Listed below are 13 point defects in crystals that contain tin together with their change in volume per atom and distance to the site's neighbours, as calculated in UPET 0.3.1 at the PET-MAD-S 1.6 level.

```
crystal	crystal structure	defect	change in volume (%)	mean distance to neighbours (Å)
Si4GeSn3	P2	16.7% As	-2.29	2.61
Ir5Sn7	I4mm	Al-doped, cell of 36 atoms	-0.82	2.94
Ge3Sn	R3m	14.3% In	-0.35	2.59
SnPb5Se2S4	Cm	Au-doped, cell of 36 atoms	-0.16	2.98
GeSn	zinc blende	6.25% As	0.38	2.72
Cu2HgSnTe4	I-42m	Na-doped, cell of 32 atoms	0.45	2.94
Si3Sn5	P-43m	Al-doped, cell of 32 atoms	0.49	2.67
ScAuSn	half-Heusler	Cd-doped, cell of 48 atoms	0.53	2.86
SiSn	R3m	20% Sb	1.37	2.86
ZnSnAsP	Pmm2	Cd-doped, cell of 32 atoms	1.43	2.58
Cu3Sn	P6_3/mmc	16.7% Pb	1.52	2.82
Cu2ZnSnS4	I-4	12.5% Cl	3.03	2.63
CuAg2Sn	P2_1/m	6.25% Pb, −1.2% biaxial strain in the (001) plane	3.29	3.09
```

For the distance to the site's neighbours, the extremes are CuAg2Sn with 6.25% Pb (3.09 Å) and Cd-doped ZnSnAsP (2.58 Å), the former being the largest and the latter the smallest. Sorting the crystals by distance to the site's neighbours does not bring any clear order to the change in volume per atom.